# Effective electron mass, minimum direct gap and effective hole mass of crystals that contain arsenic

I calculated the effective electron mass, minimum direct gap and effective hole mass of 8 crystals that contain arsenic with TASK, using VASP, and the table lists the results. Before these calculations I relaxed the crystal structures with a different method, HSE06.

\begin{tabular}{lrrr}
\hline
crystal & electron mass (mₑ) & minimum direct gap (eV) & hole mass (mₑ) \\
\hline
GaAs (wurtzite) & 0.1 & 1.508 & 0.184 \\
Ga2BAs2P (Imm2) & 0.3 & 1.177 & 0.200 \\
ZnAlAsSe (R3m) & 0.2 & 2.887 & 0.327 \\
Al2CuAsTe2 (I-4m2) & 0.3 & 1.675 & 0.412 \\
Al2CuAsSe2 (I-4m2) & 0.3 & 1.868 & 0.657 \\
Na3AsSe4 (I-43m) & 0.6 & 1.571 & 0.865 \\
GaAsO3 (R3m) & 0.4 & 5.058 & 1.652 \\
InAsO3 (R3m) & 0.4 & 4.652 & 2.339 \\
\hline
\end{tabular}

- A larger minimum direct gap mostly goes with a larger effective hole mass in this table.
- The effective hole mass of ZnAlAsSe is smaller than that of Na3AsSe4 (0.327 mₑ against 0.865 mₑ), even though ZnAlAsSe has the larger minimum direct gap (2.887 eV against 1.571 eV).
- The largest minimum direct gap in the table belongs to GaAsO3 (5.058 eV), the smallest to Ga2BAs2P (1.177 eV).